Table below has 10 films with (110) faces. Columns: ionisation energy, electron affinity and band gap. All values calculated with LDA in CP2K 2026.2. Crystal structures: relaxed with PBEsol first. The values here were calculated on those.

| crystal | crystal structure | film | ionisation energy (eV) | electron affinity (eV) | band gap (eV) |
|---|---|---|---|---|---|
| SiGe(110) | zinc blende | 21.5 Å, H-capped | 4.236 | 3.5 | 0.747 |
| Si(110) | C2/m | 13.9 Å, H-capped | 4.652 | 3.7 | 0.995 |
| AlGaInSb2P(110) | C222_1 | 17.2 Å | 4.645 | 3.9 | 0.745 |
| ZnS(110) | zinc blende | 17.0 Å | 6.054 | 3.9 | 2.148 |
| SnPb4Se5(110) | I4/mmm | 12.1 Å | 4.530 | 3.9 | 0.597 |
| Cs2InAgF6(110) | Fm-3m | 12.7 Å | 6.304 | 4.4 | 1.863 |
| ZrGeTe4(110) | Cmc2_1 | 11.5 Å | 4.934 | 4.5 | 0.454 |
| AlAs(110) | – | 14 Å, As at the surface | 5.402 | 4.6 | 0.832 |
| InAlN2(110) | I-42d | 8.3 Å | 5.561 | 4.6 | 0.915 |
| CdF2(110) | fluorite | 21.0 Å | 7.766 | 5.2 | 2.542 |

Sorting by band gap roughly sorts by ionisation energy too. A larger band gap mostly goes with a higher ionisation energy. Not all pairs follow. For SiGe(110), band gap is 0.747 eV and ionisation energy is 4.236 eV. For ZrGeTe4(110), band gap is 0.454 eV and ionisation energy is 4.934 eV. So the larger band gap comes with the lower ionisation energy here. Band gap runs from 0.454 eV for ZrGeTe4(110) up to 2.542 eV for CdF2(110).